Crystals of three elements: computed density and volume per atom

The table lists density and volume per atom for 16 crystals of three elements, calculated at the PBE level with VASP. The formula alone fixes the mean atomic mass, so this column is not a computed result.

\begin{tabular}{lrrr}
\hline
crystal & mean atomic mass (u) & density (g/cm³) & volume per atom (Å³) \\
\hline
RbYSc (P4/nmm) & 73 & 2.6 & 46.0 \\
Na3TeF (Pm-3m) & 43 & 3.4 & 21.2 \\
Sr4ZrPt (I4\_1/amd) & 106 & 3.6 & 49.5 \\
Nd2Y2Cl (Cmmm) & 100 & 4.0 & 42.2 \\
AlInAs2 (P-4m2) & 73 & 4.6 & 26.4 \\
KHfO2 (Cmc2\_1) & 62 & 4.8 & 21.4 \\
ScAl3As4 (I-43m) & 53 & 4.9 & 18.1 \\
NdGaO2 (P6/mmm) & 61 & 5.7 & 18.0 \\
Ga3BO3 (Pm-3m) & 38 & 5.8 & 11.0 \\
LiTmH4 (Immm) & 30 & 5.9 & 8.5 \\
LuGaP2 (P4/mmm) & 77 & 6.4 & 20.0 \\
La2AsN (R-3m) & 92 & 6.4 & 23.6 \\
YWF3 (cubic perovskite) & 66 & 6.9 & 15.9 \\
TiTa2Si3 (P6/mmm) & 82 & 8.2 & 16.6 \\
Ta2NbO2 (P-6m2) & 97 & 8.5 & 19.0 \\
ZrTa3N4 (P-6m2) & 86 & 12.7 & 11.3 \\
\hline
\end{tabular}

Crystals with a higher density mostly have a smaller volume per atom, though not without exception. The tendency does not hold for Ta2NbO2 and Ga3BO3. With a higher density (8.5 g/cm³ against 5.8 g/cm³), Ta2NbO2 still has a larger volume per atom (19.0 Å³ against 11.0 Å³).

Despite its larger volume per atom, Ta2NbO2 has the higher density. The reason is the mean atomic mass: 97 u for Ta2NbO2 against 38 u for Ga3BO3. Density is that mass divided by the volume per atom. The volume per atom ranges from 8.5 Å³ for LiTmH4 to 49.5 Å³ for Sr4ZrPt. The mean volume per atom is 34.7 Å³ for the 3 crystals that contain yttrium and 20.4 Å³ for all others.

Measured volumes are usually slightly smaller than those from PBE, so the calculated densities come out slightly low.